Density and volume per atom across crystals of space group I4/mcm

Below are MACE-MPA-0 values of density and volume per atom for 8 crystals of space group I4/mcm, obtained with MACE 0.3.16. Unlike the other columns, the mean atomic mass is fixed by the formula alone.

| crystal | density (g/cm³) | mean atomic mass (u) | volume per atom (Å³) |
|---|---|---|---|
| PtPb2 | 13.788 | 203.16 | 24.5 |
| Zr2Ni | 7.136 | 80.38 | 18.7 |
| Ta2B | 15.030 | 124.24 | 13.7 |
| MgSnO3 | 5.205 | 38.20 | 12.2 |
| LaGaO3 | 7.053 | 51.33 | 12.1 |
| Li5VP2O9 | 2.743 | 17.15 | 10.4 |
| CrFe4SiB2 | 7.000 | 40.64 | 9.6 |
| Fe2B | 7.514 | 40.83 | 9.0 |

Extremes of volume per atom: PtPb2 at 24.5 Å³ and Fe2B at 9.0 Å³. Mean atomic mass and volume per atom tend to increase together across the table. An exception is Fe2B: its mean atomic mass is higher than that of MgSnO3 (40.83 u against 38.20 u), yet its volume per atom is smaller (9.0 Å³ against 12.2 Å³). Averaged over the 3 crystals that contain boron, the volume per atom is 10.8 Å³. The remaining crystals average 15.6 Å³.